### Point defects in crystals that contain zinc: substitution energy, change in volume per atom and maximum gap near the Fermi level

For 8 point defects in crystals that contain zinc, the table gives substitution energy, change in volume per atom and maximum gap near the Fermi level. The values come from PBEsol calculations run in the unnamed plane-wave code.

| crystal | crystal structure | defect | substitution energy (eV) | change in volume (%) | max. gap near the Fermi level (eV) |
|---|---|---|---|---|---|
| ZnS | P6_3mc | Cr-doped, cell of 32 atoms | 1.7 | 0.3 | 0.651 |
| Mg2ZnO3 | P-3m1 | Bi-doped, cell of 48 atoms | 7.6 | 4.9 | 1.639 |
| ZnCd5Se2S4 | Cm | Br-doped, cell of 24 atoms | 0.9 | 3.4 | 0.814 |
| Mg3Zn2O5 | R-3m | P-doped, cell of 40 atoms | 7.1 | 4.5 | 1.122 |
| MgZn5O6 | P3m1 | Ga-doped, cell of 36 atoms | -0.2 | 0.7 | 0.725 |
| CdZnS2 | R3m | Al-doped, cell of 32 atoms | 0.6 | 1.4 | 1.075 |
| ZnO | zinc blende | Ni-doped, cell of 54 atoms | 2.5 | -0.1 | 0.215 |
| ZnSnP2 | I-42d | Si-doped, cell of 32 atoms | 1.4 | 0.3 | 0.546 |

Of all entries, Bi-doped Mg2ZnO3 has the largest maximum gap near the Fermi level (1.639 eV) and Ni-doped ZnO the smallest (0.215 eV). On the whole, change in volume per atom follows maximum gap near the Fermi level: where the maximum gap near the Fermi level is larger, the change in volume per atom tends to be larger. Compare Al-doped CdZnS2 with Br-doped ZnCd5Se2S4. Al-doped CdZnS2 has the larger maximum gap near the Fermi level, 1.075 eV against 0.814 eV, and still its change in volume per atom of 1.4 % is smaller than the 3.4 % of Br-doped ZnCd5Se2S4. A mean maximum gap near the Fermi level of 1.162 eV holds for the 3 crystals that contain magnesium, against 0.660 eV for the rest. The energies assume neutral defects and atoms exchanged with the pure elements.